## Results for crystals that contain selenium: minimum direct gaps

For 6 crystals that contain selenium, minimum direct gaps were calculated with r2SCAN+D3(BJ)-ATM+SOC using the unnamed code. The results are given below. All structures were first relaxed with r2SCAN and then used as input. Unlike the other columns, the mean atomic mass does not come from the calculations but from the formula.

| crystal | structure | mean atomic mass (u) | minimum direct gap (eV) |
|---|---|---|---|
| AlAgSeS | I2_12_12_1 | 61 | 2.2 |
| AlCuSeS | I2_12_12_1 | 50 | 1.8 |
| AlAuSeS | I2_12_12_1 | 84 | 1.5 |
| BaSe3 | P-42_1m | 94 | 1.3 |
| BaSe3 | P4/mbm | 94 | 1.2 |
| BaSe3 | Cmcm | 94 | 0.4 |

The largest minimum direct gap in the table belongs to AlAgSeS (2.2 eV), the smallest to BaSe3 (Cmcm) (0.4 eV). Where the mean atomic mass is higher, the minimum direct gap is usually smaller. AlAgSeS and AlCuSeS do not follow this tendency. AlAgSeS has the higher mean atomic mass (61 u against 50 u), but its minimum direct gap is larger (2.2 eV against 1.8 eV). Along the series AlCuSeS 1.8 eV, AlAgSeS 2.2 eV, AlAuSeS 1.5 eV, where one element moves down its group, the minimum direct gap does not change in one direction throughout.